Calculated distance to the site's neighbours and change in volume per atom for point defects in crystals that contain aluminium

For 19 point defects in crystals that contain aluminium we calculated the distance to the site's neighbours and change in volume per atom with SevenNet-0 in SevenNet, and the table collects those values.

| crystal | crystal structure | defect | mean distance to neighbours (Å) | change in volume (%) |
|---|---|---|---|---|
| Al3GaO6 | R3 | Si-doped, cell of 40 atoms | 1.834 | −0.309 |
| AlIn3N4 | P3m1 | Ti-doped, cell of 32 atoms | 1.953 | −1.651 |
| AlGaCu2O4 | P-3m1 | Hg-doped, cell of 32 atoms | 2.088 | 2.176 |
| InAlN2 | P3m1 | 5.56% C | 2.114 | 0.715 |
| ScAlN2 | Cm | Ge-doped, cell of 36 atoms | 2.120 | 0.057 |
| Zr2HfAlC4 | Pmmm | 12.5% Nb | 2.274 | −1.154 |
| Sc3AlN4 | R-3m | Cd-doped, cell of 32 atoms | 2.296 | 3.249 |
| Al5GaN6 | P3m1 | Se-doped, cell of 48 atoms | 2.309 | 3.318 |
| Al4InSb5 | R3m | Si-doped, cell of 30 atoms | 2.490 | −1.460 |
| BaAlSiH | P3m1 | 25% P, +0.5% biaxial strain in the (0001) plane | 2.504 | −1.593 |
| Al5Ni2 | I4/mmm | 4% Zn | 2.559 | −0.087 |
| AlAgSnTe4 | I-4 | Si-doped, cell of 35 atoms | 2.569 | −0.199 |
| AlAgS2 | P3m1 | Cd-doped, cell of 36 atoms | 2.662 | 1.973 |
| Al | fcc | Si-doped, cell of 27 atoms | 2.832 | −0.455 |
| AlGa3In2Sb6 | Pmm2 | Te-doped, cell of 24 atoms | 2.859 | 0.899 |
| Al6NiAg2Pt | Cm | 8.33% Si | 2.958 | 0.244 |
| Al12CuRu | Amm2 | Cd-doped, cell of 56 atoms | 2.976 | 1.421 |
| CaAl2 | cubic Laves | 12.5% Zr | 3.281 | −2.870 |
| BaAl4 | Immm | 20% Rb, −3% biaxial strain in the (100) plane | 3.547 | 0.181 |

So here the distance to the site's neighbours doesn't follow the change in volume per atom in any obvious way. Take the 4 crystals that contain gallium. Their mean change in volume per atom is 1.521 %. For the remaining crystals it's −0.109 %. Among these crystals, Se-doped Al5GaN6 has the largest change in volume per atom, 3.318 %, while CaAl2 with 12.5% Zr has the smallest, −2.870 %.